The 10 crystals of space group I-4 in the table below were treated with PBEsol in VASP 6.6.1, and their calculated shear modulus and c-axis lattice thermal conductivity at 300 K are listed.

| crystal | shear modulus (GPa) | c-axis lattice thermal conductivity at 300 K (W/(m K)) |
|---|---|---|
| BPSe4 | 20.2 | 7 |
| Al2HgTe4 | 17.4 | 2 |
| In2CdSe4 | 15.5 | 4 |
| GaAsS4 | 13.8 | 4 |
| ZnGa2S4 | 30.6 | 16 |
| Ga2CdSe4 | 20.3 | 5 |
| AlPS4 | 16.4 | 7 |
| Zr2SiGeO8 | 96.1 | 9 |
| Al2CdSe4 | 20.1 | 5 |
| SiGeO4 | 23.1 | 10 |

A higher shear modulus is, on the whole, accompanied by a higher c-axis lattice thermal conductivity at 300 K. Ga2CdSe4 and AlPS4 depart from this pattern: with 20.3 GPa against 16.4 GPa, Ga2CdSe4 has the higher shear modulus, yet its c-axis lattice thermal conductivity at 300 K of 5 W/(m K) is lower than the 7 W/(m K) found for AlPS4. ZnGa2S4 shows the highest c-axis lattice thermal conductivity at 300 K (16 W/(m K)) and Al2HgTe4 the lowest (2 W/(m K)).